### Crystals of two elements compared by Drude plasma energy, mean nearest-neighbour distance and density

For 13 crystals of two elements, the table gives the Drude plasma energy, mean nearest-neighbour distance and density as calculated with BEEF-vdW in VASP.

| crystal | structure | Drude plasma energy (eV) | mean nearest-neighbour distance (Å) | density (g/cm³) |
|---|---|---|---|---|
| Au3Pt | Cu3Au type | 6.63 | 2.94 | 18.2 |
| CuPt2 | I4/mmm | 6.27 | 2.69 | 17.0 |
| Ta2Ru | I4/mmm | 5.53 | 2.77 | 15.2 |
| VRe | CsCl type | 5.48 | 2.63 | 14.1 |
| Pd3Pt | Cu3Au type | 6.53 | 2.81 | 13.6 |
| Cu2Ir | CdI2 type | 6.51 | 2.60 | 13.3 |
| Hf2N | CdI2 type | 4.05 | 2.27 | 13.1 |
| RuMo2 | I4/mmm | 7.04 | 2.69 | 10.5 |
| Cu2Rh | CdI2 type | 6.47 | 2.60 | 9.7 |
| Nb2Ru | I4/mmm | 5.45 | 2.78 | 9.5 |
| In2Rh | antifluorite | 6.77 | 2.79 | 8.3 |
| Zr2N | CdI2 type | 3.88 | 2.29 | 6.6 |
| Ti2N | CdI2 type | 3.83 | 2.10 | 4.9 |

RuMo2 has the highest Drude plasma energy in the table, 7.04 eV, and Ti2N has the lowest Drude plasma energy, 3.83 eV. Where the Drude plasma energy is higher, the mean nearest-neighbour distance tends to be larger too. Cu2Ir and Nb2Ru break the tendency. The Drude plasma energy is higher for Cu2Ir (6.51 eV, against 5.45 eV), while the mean nearest-neighbour distance is smaller for Cu2Ir (2.60 Å, against 2.78 Å). Likewise, RuMo2 has a higher Drude plasma energy than Pd3Pt (7.04 eV against 6.53 eV), and still its mean nearest-neighbour distance of 2.69 Å is smaller than the 2.81 Å we compute for Pd3Pt. Going down the group in Ti2N 3.83 eV, Zr2N 3.88 eV, Hf2N 4.05 eV, the Drude plasma energy increases every time. Splitting the table, we find a mean Drude plasma energy of 3.92 eV among the 3 crystals that contain nitrogen and 6.27 eV among the remaining ones.